Each row of the table is one of 7 films that contain nickel. The columns hold density of states near the Fermi level and net spin moment per atom. These were obtained from calculations with r2SCAN in VASP. Before these calculations, the structures had been relaxed with PBE.

| crystal | crystal structure | film | DOS within 0.2 eV of the Fermi level (states/eV per atom) | net moment per atom (μB) |
|---|---|---|---|---|
| NbNi2Mo(001) | – | 11 Å, Nb at the surface | 1.0 | 0.212 |
| CdNiSe2(11-20) | R3m | 8.2 Å | 0.3 | 0.245 |
| Ni2WMo(001) | – | 11 Å, W at the surface | 0.9 | 0.413 |
| Ni3Pd(111) | Cu3Au type | 4.2 Å | 1.2 | 0.655 |
| Ni3Pd2(100) | C2/m | 3.7 Å | 1.0 | 0.716 |
| CoNi3Pd2(010) | Amm2 | 7.5 Å | 1.1 | 0.850 |
| FeNi2Pt(110) | Pmmm | 6.4 Å | 0.8 | 1.255 |

In this table, the density of states near the Fermi level and the net spin moment per atom show no clear relation. The largest net spin moment per atom in the table is that of FeNi2Pt(110), 1.255 μB. The smallest is that of NbNi2Mo(001), 0.212 μB.